MACE-MPA-0+D3(BJ) calculations in MACE 0.3.16 give the substitution energy and change in volume per atom shown below for 16 gallium-doped crystals.

\begin{tabular}{lrrrr}
\hline
crystal & crystal structure & defect & substitution energy (eV) & change in volume (\%) \\
\hline
InAlN2 & P3m1 & Ga-doped, cell of 36 atoms & -1.495 & -1.7 \\
ZnSiN2 & R3m & Ga-doped, cell of 28 atoms & -0.590 & -0.2 \\
CdGeAs2 & I-42d & Ga-doped, cell of 32 atoms & -0.422 & 0.1 \\
GeSnS4 & P3m1 & Ga-doped, cell of 24 atoms & 0.095 & -2.0 \\
ZrSnSe2S2 & P3m1 & Ga-doped, cell of 24 atoms & 0.179 & -4.0 \\
ZnHgTeS & Pmm2 & Ga-doped, cell of 32 atoms & 0.469 & 0.6 \\
CaGeN2 & I-42d & Ga-doped, cell of 32 atoms & 0.571 & 0.5 \\
GeO2 & P4\_2/mnm & Ga-doped, cell of 24 atoms & 0.704 & 0.5 \\
Ba2ZnGe2O7 & P-42\_1m & Ga-doped, cell of 24 atoms & 1.290 & 1.2 \\
SiC & zinc blende & Ga-doped, cell of 54 atoms & 1.624 & 0.7 \\
MgO & wurtzite & Ga-doped, cell of 36 atoms & 2.359 & 1.0 \\
W4Se7S & P3m1 & Ga-doped, cell of 36 atoms & 2.415 & 0.3 \\
LiC & Immm & Ga-doped, cell of 32 atoms & 2.985 & 2.6 \\
Si3GeO8 & Cmmm & Ga-doped, cell of 24 atoms & 3.832 & 2.7 \\
C & Ia-3 & Ga-doped, cell of 32 atoms & 4.425 & 4.9 \\
SiO2 & P3\_121 & Ga-doped, cell of 27 atoms & 5.010 & 3.1 \\
\hline
\end{tabular}

A higher substitution energy mostly goes with a larger change in volume per atom. Compared with Ga-doped ZnSiN2, Ga-doped ZrSnSe2S2 has a higher substitution energy (0.179 eV, -0.590 eV) and still a smaller change in volume per atom (-4.0 %, -0.2 %). With 4.9 %, Ga-doped C tops the table in change in volume per atom. At the bottom is Ga-doped ZrSnSe2S2, with -4.0 %.

The defects are neutral, and their energies are for atoms exchanged with the pure elements.